### Crystals of space group P3m1 that contain tin: density, lattice parameter a and density of states near the Fermi level

I ran SCAN calculations in VASP 6.6.1 for 12 crystals of space group P3m1 that contain tin, and the table gives the resulting density, lattice parameter a and density of states near the Fermi level.

```
crystal	density (g/cm³)	a (Å)	DOS within 0.2 eV of the Fermi level (states/eV per atom)
Y2MgAu2Sn	8.6	4.570	0.7
Ge3Sn	5.4	4.162	0.1
Si7Sn	3.0	3.915	0.1
HfSnSO	7.6	3.281	0.7
CuAg2Sn	9.3	3.064	0.3
NiAuSnSb	10.6	4.115	0.4
InNiAuSn	10.6	4.134	0.4
GeSn2Pb	6.5	4.512	0.2
SiGeSn	4.7	4.172	0.0
Sn5C	5.9	4.272	0.3
NiAuPdSn	11.3	3.999	0.5
Si3GeSn2	4.4	4.078	0.2
```

The lattice parameter a ranges from 3.064 Å for CuAg2Sn to 4.570 Å for Y2MgAu2Sn. Comparing the density of states near the Fermi level with the lattice parameter a across the table, no consistent relation emerges.